For each of 8 point defects in crystals that contain aluminium, the table gives the density of states near the Fermi level and change in volume per atom as calculated with LDA in SIESTA 5.4.2.

| crystal | crystal structure | defect | DOS within 0.4 eV of the Fermi level (states/eV per atom) | change in volume (%) |
|---|---|---|---|---|
| ZrAl3 | I4/mmm | 16.7% Zn | 0.299 | −1.53 |
| AlAgSb4O12 | P2/m | 12.5% Sn | 0.135 | −1.04 |
| AlNi2As | Pmn2_1 | 25% Zn, −0.8% biaxial strain in the (001) plane | 0.369 | −0.79 |
| Zr2AlN | P6_3/mmc | 25% O | 0.411 | −0.45 |
| AlAgTe2 | R-3m | Sb-doped, cell of 28 atoms | 0.368 | −0.26 |
| Al3NiRu2 | Cmmm | 12.5% Au, +0.75% biaxial strain in the (001) plane | 0.255 | 0.14 |
| Al3Ni | P-6m2 | 25% Cu | 0.405 | 0.88 |
| Ti4AlRu5 | P4/mmm | 25% Hf | 0.296 | 3.27 |

The change in volume per atom ranges from −1.53 % for ZrAl3 with 16.7% Zn to 3.27 % for Ti4AlRu5 with 25% Hf. Judged from this table, density of states near the Fermi level and change in volume per atom are not related in any obvious manner. With densities of states near the Fermi level of 0.299 states/eV per atom and 0.296 states/eV per atom, ZrAl3 with 16.7% Zn and Ti4AlRu5 with 25% Hf are hardly distinguishable by density of states near the Fermi level, yet the change in volume per atom is −1.53 % for the one and 3.27 % for the other.